Table of change in volume per atom and distance to the site's neighbours for point defects in crystals that contain nitrogen

Below are the change in volume per atom and distance to the site's neighbours of 10 point defects in crystals that contain nitrogen. These were computed, not measured. We used PBEsol as run in the unnamed plane-wave code.

```
crystal    crystal structure                      defect  change in volume (%)  mean distance to neighbours (Å)
Ti2N                  rutile                      25% Hf                  6.43                             2.19
Si3N4                 P6_3/m                    8.33% Pb                  5.20                             2.05
TiN                rock salt                    12.5% Pd                  3.08                             2.24
AlGa5P3N3               P3m1   O-doped, cell of 36 atoms                  2.19                             2.21
In8As5N3               I-4m2  Sb-doped, cell of 32 atoms                  1.55                             2.71
Li2PNO2               Cmc2_1                     12.5% C                  1.11                             1.72
Ge3Sn3N8                  Pm  Al-doped, cell of 28 atoms                  0.74                             1.88
Hf3N4                  I-43d                    4.17% Pd                  0.37                             2.36
InN              zinc blende                    6.25% Zr                  0.35                             2.08
Y2Sc3N5                 R-3m                     2.86% O                 −0.16                             2.32
```

The distance to the site's neighbours was largest for Sb-doped In8As5N3 (2.71 Å) and smallest for Li2PNO2 with 12.5% C (1.72 Å). Change in volume per atom and distance to the site's neighbours showed no clear relation in this table.